Density and lattice parameter a for a set of crystals of space group P3_121 that contain oxygen

For 16 crystals of space group P3_121 that contain oxygen, the density and lattice parameter a were calculated with PET-OMat-S in UPET and collected in the table below. Mean atomic masses were taken from the formulas, not from the calculations.

| crystal | density (g/cm³) | mean atomic mass (u) | a (Å) |
|---|---|---|---|
| TiO2 | 2.18 | 26.62 | 5.7650 |
| ZrO2 | 2.66 | 41.07 | 6.2477 |
| AlPO4 | 2.47 | 20.33 | 5.0500 |
| CaLi2SiO4 | 2.77 | 18.25 | 4.9864 |
| VO2 | 2.37 | 27.65 | 5.6941 |
| SrLi2SiO4 | 3.45 | 24.20 | 5.0698 |
| CoPO4 | 3.00 | 25.65 | 5.0724 |
| SiO2 | 2.50 | 20.03 | 5.0097 |
| FePO4 | 2.78 | 25.14 | 5.1978 |
| SnO2 | 4.63 | 50.24 | 5.4082 |
| GaPO4 | 3.35 | 27.45 | 5.0097 |
| BaZnO2 | 5.55 | 58.68 | 5.9725 |
| HfO2 | 4.68 | 70.16 | 6.1807 |
| CO2 | 3.28 | 14.67 | 4.0801 |
| GeO2 | 4.02 | 34.88 | 5.0903 |
| AlAsO4 | 3.15 | 27.65 | 5.1412 |

ZrO2 came out with the largest lattice parameter a (6.2477 Å), while CO2 had the smallest (4.0801 Å). In most pairs of crystals, the one with the larger lattice parameter a also had the higher mean atomic mass.

TiO2 and GeO2 did not fit this. The lattice parameter a of TiO2 was larger (5.7650 Å against 5.0903 Å), but its mean atomic mass, 26.62 u, was lower than the 34.88 u of GeO2. A close match in lattice parameter a (6.2477 Å for ZrO2, 6.1807 Å for HfO2) did not carry over to the mean atomic mass, which was 41.07 u and 70.16 u respectively. The lattice parameter a did not change in one direction along the series TiO2 5.7650 Å, ZrO2 6.2477 Å, HfO2 6.1807 Å, although only one element moved down its group.